### Crystals of three elements and their calculated mean nearest-neighbour distance, effective hole mass, formation energy and minimum direct gap

I used VASP with r2SCAN to calculate the mean nearest-neighbour distance, effective hole mass, formation energy and minimum direct gap of 8 crystals of three elements, and the table lists the results.

```json
[
  {"crystal": "In5AsP4", "structure": "R3m", "mean nearest-neighbour distance (Å)": 2.564, "hole mass (mₑ)": 0.152, "formation energy (eV/atom)": -0.37, "minimum direct gap (eV)": 0.713},
  {"crystal": "FePI", "structure": "Pmn2_1", "mean nearest-neighbour distance (Å)": 2.375, "hole mass (mₑ)": 0.635, "formation energy (eV/atom)": 0.09, "minimum direct gap (eV)": 0.900},
  {"crystal": "MgZnS2", "structure": "Cm", "mean nearest-neighbour distance (Å)": 2.363, "hole mass (mₑ)": 0.617, "formation energy (eV/atom)": -1.31, "minimum direct gap (eV)": 3.444},
  {"crystal": "MgAl2C2", "structure": "P-3m1", "mean nearest-neighbour distance (Å)": 2.099, "hole mass (mₑ)": 0.611, "formation energy (eV/atom)": -0.25, "minimum direct gap (eV)": 3.418},
  {"crystal": "ScTaO4", "structure": "P2_1/c", "mean nearest-neighbour distance (Å)": 1.994, "hole mass (mₑ)": 2.519, "formation energy (eV/atom)": -3.48, "minimum direct gap (eV)": 3.114},
  {"crystal": "Ta2Pb3O8", "structure": "C2", "mean nearest-neighbour distance (Å)": 1.991, "hole mass (mₑ)": 1.317, "formation energy (eV/atom)": -2.22, "minimum direct gap (eV)": 3.620},
  {"crystal": "ScTaO4", "structure": "I4_1md", "mean nearest-neighbour distance (Å)": 1.983, "hole mass (mₑ)": 2.144, "formation energy (eV/atom)": -3.48, "minimum direct gap (eV)": 3.972},
  {"crystal": "GaSiO3", "structure": "P-31m", "mean nearest-neighbour distance (Å)": 1.804, "hole mass (mₑ)": 0.604, "formation energy (eV/atom)": -2.49, "minimum direct gap (eV)": 4.530}
]
```

The 4 crystals that contain oxygen have a mean formation energy of -2.92 eV/atom, and the others one of -0.46 eV/atom. A higher formation energy usually goes together with a larger mean nearest-neighbour distance in this table. Compared with ScTaO4 (P2_1/c), GaSiO3 has a higher formation energy, -2.49 eV/atom against -3.48 eV/atom. Its mean nearest-neighbour distance, however, is smaller: 1.804 Å for GaSiO3 and 1.994 Å for ScTaO4 (P2_1/c).